The table lists the volume per atom and density of 14 crystals of three elements, calculated with PBEsol in VASP.

```
crystal	structure	volume per atom (Å³)	density (g/cm³)
AuIrO2	R-3m	13.00	13.45
BaRh2P2	I4/mmm	19.30	6.97
Ti2TeSe	P-3m1	18.88	6.65
Zn2AsP3	P-3m1	16.04	5.15
MgPb2S3	P3m1	29.35	5.04
Zn2AsP3	Cm	16.45	5.02
GaAlN2	P-4m2	10.90	4.75
BaZrS3	Pnma	24.44	4.41
KMgI3	P1	38.26	3.85
HCBr3	P6_3	24.40	3.44
Mg3ZnS4	Pmm2	16.98	3.26
ScGaCl6	R-3	29.78	2.28
Mg2BeS3	Cm	18.94	2.25
CaSiH6	I4/m	13.20	1.17
```

We see no clear link between the density and the volume per atom among these crystals. To get density, divide the mean atomic mass in u by the volume per atom in Å³ and multiply by 1.6605. The result is in g/cm³. Averaged over the 4 crystals that contain magnesium, the volume per atom is 25.88 Å³. For the rest it is 18.64 Å³.